**Computed bulk modulus, mean nearest-neighbour distance, transverse speed of sound and elastic constant C11 of selected crystals that contain gallium**

Table contents: bulk modulus, mean nearest-neighbour distance, transverse speed of sound and elastic constant C11 of 18 crystals that contain gallium, from PET-MAD-S 1.6 calculations performed with UPET 0.3.1.

| crystal | bulk modulus (GPa) | mean nearest-neighbour distance (Å) | transverse speed of sound (km/s) | C11 (GPa) |
|---|---|---|---|---|
| CaAlGaSe4 (I-4) | 28 | 2.4701 | 1.76 | 69.8 |
| Ga2InSb3 (P3m1) | 45 | 2.6829 | 2.12 | 81.2 |
| LiGaS2 (I-42d) | 46 | 2.3207 | 2.84 | 66.3 |
| AlGa4Sb5 (I-4m2) | 49 | 2.6608 | 2.29 | 91.0 |
| Ga2InSb2P (I-4m2) | 52 | 2.5745 | 2.31 | 94.4 |
| Ga3SbAs2 (I-4m2) | 58 | 2.5044 | 2.63 | 114.0 |
| Ga2InAsP2 (P3m1) | 68 | 2.4266 | 2.85 | 122.1 |
| GaIn6As5N2 (R3m) | 69 | 2.3975 | 2.25 | 110.2 |
| Ga7As3P4 (R3) | 71 | 2.3817 | 3.11 | 138.3 |
| GaInP2 (P-4m2) | 71 | 2.4245 | 2.97 | 131.3 |
| Al2Ga2InP5 (R3m) | 76 | 2.3790 | 3.48 | 140.8 |
| GaS (rock salt) | 79 | 2.5990 | 2.78 | 128.8 |
| Y6GaInC2 (Fm-3m) | 88 | 2.6420 | 3.46 | 179.2 |
| ScGaP2 (R-3m) | 101 | 2.5909 | 2.56 | 159.0 |
| Sc2GaN3 (P3m1) | 127 | 2.0267 | 3.14 | 235.9 |
| AlGa3In4N8 (P-4) | 164 | 1.9930 | 3.55 | 226.8 |
| Ga5InN6 (P4/mmm) | 233 | 2.0709 | 4.18 | 451.6 |
| AlGa4N5 (R-3m) | 251 | 2.0840 | 4.82 | 518.6 |

A higher transverse speed of sound is mostly accompanied by a higher elastic constant C11. LiGaS2 deviates from this trend: its transverse speed of sound (2.84 km/s) exceeds that of GaIn6As5N2 (2.25 km/s), yet its elastic constant C11 (66.3 GPa) is lower than that of GaIn6As5N2 (110.2 GPa). The highest transverse speed of sound is found for AlGa4N5, the lowest transverse speed of sound for CaAlGaSe4.